Crystals that contain thallium: calculated bulk modulus, longitudinal speed of sound, Debye temperature and mean nearest-neighbour distance

Below are 8 crystals that contain thallium. For each one, UPET 0.3.1 calculations at the PET-MAD-S 1.6 level give the bulk modulus, longitudinal speed of sound, Debye temperature and mean nearest-neighbour distance shown.

\begin{tabular}{lrrrr}
\hline
crystal & bulk modulus (GPa) & longitudinal speed of sound (km/s) & elastic Debye temperature (K) & mean nearest-neighbour distance (Å) \\
\hline
Li3TlSe3 (Pm-3m) & 38 & 3.825 & 246.26 & 2.78 \\
NaTlF4 (R-3m) & 65 & 3.938 & 277.13 & 2.23 \\
Y3TlP4 (Pm-3m) & 76 & 4.955 & 321.15 & 2.85 \\
TlCl (CsCl type) & 26 & 2.384 & 135.49 & 3.32 \\
Li3TlTe3 (Pm-3m) & 27 & 3.062 & 175.23 & 3.00 \\
CsTiTlF6 (P3m1) & 27 & 2.868 & 197.05 & 2.14 \\
Na8Tl2Br2ClF7 (Pm) & 26 & 3.286 & 239.49 & 2.43 \\
NaTlGeF6 (F-43m) & 35 & 3.421 & 243.70 & 1.99 \\
\hline
\end{tabular}

As the longitudinal speed of sound rises, the bulk modulus tends to rise too. Na8Tl2Br2ClF7 does not fit this tendency: its longitudinal speed of sound is higher than that of CsTiTlF6 (3.286 km/s against 2.868 km/s), yet its bulk modulus is lower, 26 GPa against 27 GPa.